Using GPAW with PBE, the formation energy and band gap were calculated for 11 crystals that contain scandium, and the results are collected below. The mean atomic mass column follows from the formulas and is not an outcome of the calculations.

```
crystal	structure	mean atomic mass (u)	formation energy (eV/atom)	band gap (eV)
ScGaO3	R3m	32.54	-2.452	1.9
La2ScAl3O9	Cmmm	36.51	-3.086	2.2
Sc3AlIn2N6	C2/m	39.63	-0.948	1.6
LuSc2N3	Immm	51.15	-1.836	0.0
ScGa	CsCl type	57.34	-0.594	0.0
ScCu3	I4/mmm	58.90	-0.183	0.0
ScBiO3	R3m	60.39	-2.327	2.9
ScPb2SbO6	Imm2	67.71	-1.839	2.8
ScAgSe2	I4_1/amd	77.69	-1.028	0.3
NaLiSc2Te4	P4/mmm	78.78	-1.031	0.0
ScAuPb2	Heusler	164.08	-0.079	0.0
```

- Although their formation energy is almost equal, at −1.836 eV/atom for LuSc2N3 and −1.839 eV/atom for ScPb2SbO6, the two differ markedly in band gap: 0.0 eV against 2.8 eV.
- A higher formation energy is, for the most part, accompanied by a smaller band gap.
- Sc3AlIn2N6 and LuSc2N3 run against this tendency. The formation energy of Sc3AlIn2N6 is higher (−0.948 eV/atom against −1.836 eV/atom), yet its band gap is larger (1.6 eV against 0.0 eV).
- A further exception concerns ScBiO3 and La2ScAl3O9. ScBiO3 has the higher formation energy (−2.327 eV/atom against −3.086 eV/atom), yet its band gap (2.9 eV) is larger than that of La2ScAl3O9 (2.2 eV).
- Averaged over the 4 crystals that contain oxygen, the band gap is 2.5 eV. For the remaining crystals the mean is 0.3 eV.